## Worked example: Poisson's ratio and Debye temperature of crystals of space group Imm2 that contain sulfur

We start from 11 crystals of space group Imm2 that contain sulfur. For each of them the table gives the Poisson's ratio and Debye temperature, calculated at the Stillinger-Weber level with LAMMPS.

| crystal | Poisson's ratio | elastic Debye temperature (K) |
|---|---|---|
| Hg5Te4S | 0.355 | 143.83 |
| Hg5TeSeS3 | 0.350 | 172.33 |
| Hg5SeS4 | 0.341 | 194.26 |
| Hg3SeS2 | 0.341 | 189.06 |
| ZnCdHgS3 | 0.327 | 260.59 |
| Zn3SeS2 | 0.325 | 325.79 |
| Cd4HgTe4S | 0.309 | 190.27 |
| Cd2HgTe2S | 0.309 | 192.41 |
| Cd2HgSe2S | 0.281 | 237.25 |
| Cd2HgSeS2 | 0.270 | 257.47 |
| Cd5Se4S | 0.250 | 267.82 |

In most cases, the crystal with the higher Debye temperature has the lower Poisson's ratio. A counterexample is found in Zn3SeS2 and Cd2HgSe2S: 325.79 K against 237.25 K in Debye temperature, so Zn3SeS2 has the higher Debye temperature, but 0.325 against 0.281 in Poisson's ratio, so its Poisson's ratio is higher. The 6 crystals that contain cadmium have a mean Poisson's ratio of 0.291, the others one of 0.342.